Calculated band gap, effective electron mass and lattice parameter a of crystals of space group P3m1 that contain nitrogen

For a first look at crystals of space group P3m1 that contain nitrogen, the table shows the band gap, effective electron mass and lattice parameter a of 10 of them, as calculated with LAK in VASP 6.6.1.

| crystal | band gap (eV) | electron mass (mₑ) | a (Å) |
|---|---|---|---|
| Al2BN3 | 5.25 | 0.370 | 2.9611 |
| ScBN2 | 2.64 | 0.272 | 3.1341 |
| GaBPN | 1.03 | 0.242 | 3.2194 |
| MgGeN2 | 0.76 | 0.173 | 3.2372 |
| Al2In3BN6 | 1.17 | 0.175 | 3.2820 |
| In2BN3 | 0.61 | 0.107 | 3.3223 |
| Sc2BN3 | 1.96 | 0.262 | 3.3616 |
| YScInN3 | 1.75 | 0.515 | 3.3642 |
| In3BN4 | 0.51 | 0.079 | 3.4090 |
| GaIn3N4 | 0.47 | 0.061 | 3.4990 |

Of all the crystals in the table, YScInN3 has the largest effective electron mass, 0.515 mₑ, and GaIn3N4 has the smallest, 0.061 mₑ. As a general tendency, the band gap is larger where the effective electron mass is larger. The trend is not followed by YScInN3 and ScBN2. The effective electron mass of YScInN3 is larger (0.515 mₑ, against 0.272 mₑ for ScBN2), while the band gap of YScInN3, at 1.75 eV, is smaller than the 2.64 eV of ScBN2. On average, the effective electron mass is 0.350 mₑ for the 3 crystals that contain scandium and 0.172 mₑ for the remaining ones.